# On the effective hole mass and band gap of crystals that contain scandium

Calculations with AM05 in SIESTA yield the effective hole mass and band gap for 10 crystals that contain scandium. These values make up the table. The crystal structures had been relaxed beforehand with a different method, PBEsol. The mean atomic mass is not a result of the calculations. It follows directly from the formula.

| crystal | structure | hole mass (mₑ) | mean atomic mass (u) | band gap (eV) |
|---|---|---|---|---|
| ScAuO2 | P6_3/mmc | 0.627 | 68 | 1.866 |
| Y2ScGaN4 | R-3m | 0.556 | 44 | 0.468 |
| ScAlInN3 | Imm2 | 0.502 | 38 | 1.818 |
| Sr2ScNbO6 | P4/mmm | 1.473 | 41 | 0.744 |
| ScNiSb | half-Heusler | 0.355 | 75 | 0.337 |
| Sc2GaN3 | P3m1 | 3.416 | 34 | 2.356 |
| ScAl2GaN4 | R-3m | 0.679 | 28 | 1.177 |
| LaScO3 | P-3m1 | 3.590 | 46 | 2.958 |
| YSc2InN4 | Pmm2 | 0.356 | 44 | 0.622 |
| YSc6Ga3N10 | Pm | 0.476 | 35 | 0.758 |

At 3.590 mₑ, the effective hole mass of LaScO3 is the largest in the table. At the other end stands ScNiSb, with 0.355 mₑ. As a rule, a larger effective hole mass goes with a larger band gap, though the rule need not hold for every pair. Compare Sr2ScNbO6 with ScAlInN3. The effective hole mass is 1.473 mₑ for Sr2ScNbO6 and 0.502 mₑ for ScAlInN3. The band gap, however, is 0.744 eV for Sr2ScNbO6 and 1.818 eV for ScAlInN3, so it is smaller for Sr2ScNbO6. A further exception appears when Y2ScGaN4 is compared with YSc6Ga3N10. Here Y2ScGaN4 shows the larger effective hole mass (0.556 mₑ against 0.476 mₑ). Yet its band gap of 0.468 eV is smaller than the 0.758 eV found for YSc6Ga3N10.